# Calculated density and volume per atom across crystals that contain magnesium

The table below collects the calculated density and volume per atom of 19 crystals that contain magnesium, obtained with PBE in VASP 6.6.1. Only the mean atomic mass was not calculated, since it follows directly from the formula.

```json
[
  {"crystal": "MgPb4Te2Se3", "structure": "R3m", "density (g/cm³)": 7.395, "volume per atom (Å³)": 30.21, "mean atomic mass (u)": 134.5},
  {"crystal": "MgCuW2O8", "structure": "P2", "density (g/cm³)": 7.161, "volume per atom (Å³)": 11.28, "mean atomic mass (u)": 48.6},
  {"crystal": "MgZn5Bi4", "structure": "P-42m", "density (g/cm³)": 6.736, "volume per atom (Å³)": 29.27, "mean atomic mass (u)": 118.7},
  {"crystal": "Mg2TlCd", "structure": "F-43m", "density (g/cm³)": 6.180, "volume per atom (Å³)": 24.55, "mean atomic mass (u)": 91.3},
  {"crystal": "LaMg2TaO6", "structure": "R-3", "density (g/cm³)": 5.876, "volume per atom (Å³)": 13.13, "mean atomic mass (u)": 46.4},
  {"crystal": "MgZnCd6Hg2Te10", "structure": "Pm", "density (g/cm³)": 5.713, "volume per atom (Å³)": 35.48, "mean atomic mass (u)": 122.1},
  {"crystal": "MgZnGe2O6", "structure": "R3", "density (g/cm³)": 5.379, "volume per atom (Å³)": 10.22, "mean atomic mass (u)": 33.1},
  {"crystal": "Mg2ZnCd4HgTe8", "structure": "Imm2", "density (g/cm³)": 5.298, "volume per atom (Å³)": 34.97, "mean atomic mass (u)": 111.6},
  {"crystal": "MgCuO2", "structure": "P4/mmm", "density (g/cm³)": 5.207, "volume per atom (Å³)": 9.55, "mean atomic mass (u)": 30.0},
  {"crystal": "MgZn3O4", "structure": "Pm", "density (g/cm³)": 4.783, "volume per atom (Å³)": 12.34, "mean atomic mass (u)": 35.6},
  {"crystal": "Mg2ZnPbTe4", "structure": "R3m", "density (g/cm³)": 4.767, "volume per atom (Å³)": 36.21, "mean atomic mass (u)": 103.9},
  {"crystal": "Mg2Zn5O7", "structure": "R3m", "density (g/cm³)": 4.690, "volume per atom (Å³)": 12.33, "mean atomic mass (u)": 34.8},
  {"crystal": "Mg2CdAs2", "structure": "P-4m2", "density (g/cm³)": 4.668, "volume per atom (Å³)": 22.12, "mean atomic mass (u)": 62.2},
  {"crystal": "Li2MgPb", "structure": "P6_3/mmc", "density (g/cm³)": 4.462, "volume per atom (Å³)": 22.83, "mean atomic mass (u)": 61.3},
  {"crystal": "Mg2ZnCdO4", "structure": "Amm2", "density (g/cm³)": 4.315, "volume per atom (Å³)": 13.97, "mean atomic mass (u)": 36.3},
  {"crystal": "MgCdSe2", "structure": "P6_3mc", "density (g/cm³)": 4.314, "volume per atom (Å³)": 28.35, "mean atomic mass (u)": 73.7},
  {"crystal": "MgZnSeS", "structure": "Pm", "density (g/cm³)": 3.563, "volume per atom (Å³)": 23.39, "mean atomic mass (u)": 50.2},
  {"crystal": "Li2Mg4GaAg", "structure": "P4/mmm", "density (g/cm³)": 3.239, "volume per atom (Å³)": 18.50, "mean atomic mass (u)": 36.1},
  {"crystal": "Mg5Te2SeS2", "structure": "I-4m2", "density (g/cm³)": 3.089, "volume per atom (Å³)": 27.94, "mean atomic mass (u)": 52.0}
]
```

As a rule, the volume per atom tends to be larger where the mean atomic mass is higher. For MgPb4Te2Se3, the mean atomic mass of 134.5 u exceeds the 103.9 u of Mg2ZnPbTe4, yet its volume per atom is smaller, 30.21 Å³ against 36.21 Å³, contrary to the trend. Another counterexample involves MgCuW2O8 and Li2Mg4GaAg. The mean atomic mass of MgCuW2O8 is higher, at 48.6 u against 36.1 u for Li2Mg4GaAg, whereas its volume per atom, 11.28 Å³, is smaller than that of Li2Mg4GaAg, 18.50 Å³. Among the 7 crystals that contain oxygen, the mean volume per atom is 11.83 Å³, compared with 27.82 Å³ for the remaining ones.